# Crystals that contain selenium: Fermi velocity and density of states near the Fermi level

The values of Fermi velocity and density of states near the Fermi level shown here for 8 crystals that contain selenium were obtained from calculations with PBE, run in Quantum ESPRESSO 7.5. The geometries of the crystals come from an earlier relaxation with PBE+D3(BJ). The mean atomic mass in the table comes from the formula of each crystal rather than from the calculations.

```
crystal,mean atomic mass (u),mean Fermi velocity (×10⁵ m/s),DOS within 0.2 eV of the Fermi level (states/eV per atom)
TiSe2 (CdI2 type),69,4.178,0.314
VSe2 (CdI2 type),70,3.502,0.540
NbSe2 (CdI2 type),84,5.116,0.549
InSe (rock salt),97,8.512,0.493
AuSe (NiAs type),138,5.299,0.652
AuSe (rock salt),138,10.769,0.469
AuSe (C2/m),138,5.154,0.186
AuSe (wurtzite),138,4.858,0.717
```

The density of states near the Fermi level ranges from 0.186 states/eV per atom for AuSe (C2/m) to 0.717 states/eV per atom for AuSe (wurtzite). No clear connection between mean atomic mass and density of states near the Fermi level can be seen among these crystals. With mean atomic masses of 69 u and 70 u, TiSe2 and VSe2 are almost alike in this respect, but the density of states near the Fermi level is 0.314 states/eV per atom for TiSe2 and 0.540 states/eV per atom for VSe2.